Density and band gap of crystals of space group Pmn2_1 that contain oxygen

We calculate the density and band gap of 11 crystals of space group Pmn2_1 that contain oxygen with PBE, running CP2K, and collect the results in this table. The formula alone fixes the mean atomic mass, so this column is not a calculated result.

\begin{tabular}{lrrr}
\hline
crystal & mean atomic mass (u) & density (g/cm³) & band gap (eV) \\
\hline
AlHO2 & 15.00 & 3.4 & 5.74 \\
LaTaO4 & 63.98 & 4.3 & 4.05 \\
ScNbO4 & 33.64 & 4.7 & 2.59 \\
TiGeO4 & 30.75 & 5.0 & 1.48 \\
ZnGeO2 & 42.50 & 5.1 & 1.75 \\
YNbO4 & 40.97 & 5.2 & 2.71 \\
PbSO4 & 50.54 & 5.3 & 3.97 \\
HfWO5 & 63.19 & 7.3 & 1.07 \\
TaSO & 76.34 & 8.1 & 0.00 \\
TaSeO & 91.97 & 8.8 & 0.00 \\
TaTeO & 108.18 & 9.8 & 0.00 \\
\hline
\end{tabular}

As a rule, though not without exceptions, the density is lower where the band gap is larger. PbSO4 breaks the pattern relative to TiGeO4. Its band gap is larger (3.97 eV against 1.48 eV), while its density is higher (5.3 g/cm³ against 5.0 g/cm³). Averaged over the 4 crystals that contain tantalum, the band gap comes to 1.01 eV. The other crystals give a mean of 2.76 eV.

The volumes here come from PBE, which usually makes them slightly larger than measured. The densities are therefore slightly too low.